Calculations with r2SCAN+SOC in the unnamed plane-wave code provided the density of states near the Fermi level and distance to the site's neighbours of the 11 point defects in crystals that contain boron in the table.

```
crystal  crystal structure                      defect  DOS within 0.4 eV of the Fermi level (states/eV per atom)  mean distance to neighbours (Å)
HfB2                P6/mmm  Ti-doped, cell of 24 atoms                                                      0.105                             2.47
YB4                 P4/mbm  Lu-doped, cell of 40 atoms                                                      0.110                             2.81
ZrB2                P6/mmm   W-doped, cell of 24 atoms                                                      0.167                             2.50
ReB2              P6_3/mmc   W-doped, cell of 24 atoms                                                      0.223                             2.26
Ta5B6                 Cmmm                     8.33% N                                                      0.261                             2.08
WB2               P6_3/mmc                    3.12% Ga                                                      0.266                             1.91
NbB2                P6/mmm   V-doped, cell of 54 atoms                                                      0.342                             2.41
VB2                 P6/mmm  Ta-doped, cell of 24 atoms                                                      0.378                             2.34
Mo5B6                 Cmmm                       20% V                                                      0.391                             2.29
VMoB4                 Pmmm  Ti-doped, cell of 24 atoms                                                      0.406                             2.35
W2B                 I4/mcm  Nb-doped, cell of 24 atoms                                                      0.484                             2.78
```

The distance to the site's neighbours and the density of states near the Fermi level show no systematic relation here. Among the listed crystals, the density of states near the Fermi level is highest for Nb-doped W2B (0.484 states/eV per atom) and lowest for Ti-doped HfB2 (0.105 states/eV per atom).